Computed values for crystals that contain iridium: formation energy, density of states near the Fermi level and volume per atom

The table lists the formation energy, density of states near the Fermi level and volume per atom of 9 crystals that contain iridium. The values were calculated with PBE in VASP. The mean atomic mass depends only on the formula. The calculations do not affect it.

\begin{tabular}{lrrrrr}
\hline
crystal & structure & formation energy (eV/atom) & DOS within 0.2 eV of the Fermi level (states/eV per atom) & mean atomic mass (u) & volume per atom (Å³) \\
\hline
Mn6NiIr & P-6m2 & -0.1024 & 0.829 & 72.57 & 11.2 \\
CoIrRu2 & I4/mmm & 0.0711 & 1.263 & 113.32 & 13.2 \\
Co2NiIrGe2 & P-4m2 & -0.0569 & 1.149 & 85.67 & 13.6 \\
VIr6Re & P-6m2 & -0.3467 & 0.677 & 173.81 & 14.3 \\
NbIr3 & Cu3Au type & -0.6256 & 0.400 & 167.39 & 15.1 \\
NbIrRu2 & Heusler & 0.1381 & 2.057 & 121.82 & 15.2 \\
AgPtIr3 & R3m & 0.1736 & 1.218 & 175.92 & 15.3 \\
Pt2Ir2SiGe & P3m1 & -0.3140 & 0.502 & 145.89 & 15.7 \\
NdAuIrSi3 & P-6m2 & -0.4023 & 1.068 & 102.95 & 17.6 \\
\hline
\end{tabular}

The formation energy of AgPtIr3 is 0.1736 eV/atom. This is the highest value in the table. The formation energy of NbIr3 is the lowest, at -0.6256 eV/atom. Most crystals with a higher formation energy also show a higher density of states near the Fermi level. Pt2Ir2SiGe goes against this tendency when set beside NdAuIrSi3. Its formation energy is higher (-0.3140 eV/atom against -0.4023 eV/atom). Its density of states near the Fermi level is lower (0.502 states/eV per atom against 1.068 states/eV per atom).